**Calculated outward shift of the neighbours and defect formation energy for antimony vacancies in crystals that contain arsenic**

Each row below is one of 10 antimony vacancies in crystals that contain arsenic, with its outward shift of the neighbours and defect formation energy as calculated by UPET using PET-OMAD-S.

```
crystal	crystal structure	defect	mean outward shift of neighbours (Å)	defect formation energy (eV)
Ni2SbAs	P-6m2	Sb vacancy, cell of 31 atoms	0.0	2.0
Ga2SbAs	R3m	Sb vacancy (site 1 of 2), cell of 31 atoms	-0.3	2.3
AlGa2SbAs2	Imm2	Sb vacancy, cell of 29 atoms	-0.5	2.1
Cu4SbAs	P4mm	Sb vacancy, cell of 23 atoms	-0.1	1.5
In3Sb2As	P3m1	Sb vacancy (site 2 of 2), cell of 23 atoms	-0.3	2.1
Al5GaSb2As4	Cm	Sb vacancy (next to 3 Al and 1 Ga), cell of 23 atoms	-0.1	2.9
Al3SbAs2	I-4m2	Sb vacancy, cell of 29 atoms	-0.5	2.3
In4BSb3As2	R3m	Sb vacancy (next to 4 In), cell of 29 atoms	-0.4	1.1
Ga3SbAsP	P3m1	Sb vacancy, cell of 23 atoms	-0.3	2.0
Ga4In3Sb6As	Cm	Sb vacancy (site 2 of 6), cell of 27 atoms	-0.4	2.0
```

The defect formation energy spans from 1.1 eV for the Sb vacancy in In4BSb3As2 up to 2.9 eV for the Sb vacancy in Al5GaSb2As4. We see no clear connection between defect formation energy and outward shift of the neighbours across these crystals. Of the crystals in the table, 3 contain aluminium. Their mean defect formation energy is 2.4 eV, while the rest average 1.9 eV. We treat the defects as neutral and take the pure elements as the source and sink for added or removed atoms.